Mean nearest-neighbour distance and density of states near the Fermi level in films that contain antimony

Using CP2K and the LDA method, we computed the mean nearest-neighbour distance and density of states near the Fermi level for 9 films that contain antimony, and the table gathers them in one place.

| crystal | crystal structure | film | mean nearest-neighbour distance (Å) | DOS within 0.2 eV of the Fermi level (states/eV per atom) |
|---|---|---|---|---|
| NiSb2(010) | Pnnm | 6.3 Å | 2.49 | 0.9 |
| CoSbS(100) | Pmn2_1 | 9.1 Å | 2.22 | 0.7 |
| SnSb2(111) | – | 8 Å, Sb at the surface | 3.27 | 0.7 |
| HgGeSb2(11-20) | R3m | 6.7 Å | 2.64 | 0.6 |
| GeSb2Te4(10-11) | R-3m | 3.8 Å | 2.88 | 0.5 |
| Ni3Sn2Sb2(001) | C2/m | 10.2 Å | 2.51 | 0.5 |
| GeSb(001) | rock salt | 11.4 Å | 2.72 | 0.5 |
| InSb(100) | – | 12 Å, Sb at the surface | 3.00 | 0.4 |
| Ga2BSb2As(100) | Imm2 | 5.9 Å | 2.26 | 0.2 |

The highest density of states near the Fermi level belongs to NiSb2(010) (0.9 states/eV per atom), while Ga2BSb2As(100) has the lowest (0.2 states/eV per atom). In this table, the mean nearest-neighbour distance and the density of states near the Fermi level show no clear relation to each other. Compare CoSbS(100) and Ga2BSb2As(100). Their mean nearest-neighbour distance hardly differs, at 2.22 Å and 2.26 Å, while their density of states near the Fermi level is clearly apart, at 0.7 states/eV per atom and 0.2 states/eV per atom.